We calculated the electronic permittivity, static permittivity and lattice parameter a of 6 crystals of space group P-43m that contain tellurium with PBE in VASP. The results are collected in the table below. Only the mean atomic mass does not come from the calculations. It is computed from the formula.

```
crystal     electronic relative permittivity  static relative permittivity   a (Å)  mean atomic mass (u)
TaCu3Te4                               8.927                             9  6.0123                110.25
Mg3ZnTe4                               6.225                             9  6.4284                 81.09
SrLi3AlTe4                             5.624                             9  6.5953                 71.76
SrLi3ScTe4                             5.415                            10  6.7712                 73.76
Mg4Te3Se                               5.340                             8  6.3771                 69.87
Mg4TeSe3                               4.910                             8  6.1204                 57.72
```

TaCu3Te4 has the highest electronic permittivity, 8.927. Mg4TeSe3 has the lowest, 4.910. The table shows a tendency for the mean atomic mass to increase with the electronic permittivity. Some crystals do not fit this tendency. The tendency does not hold for SrLi3AlTe4 and SrLi3ScTe4. For SrLi3AlTe4, the electronic permittivity is 5.624 and the mean atomic mass is 71.76 u. For SrLi3ScTe4, they are 5.415 and 73.76 u. So SrLi3AlTe4 has the higher electronic permittivity but the lower mean atomic mass.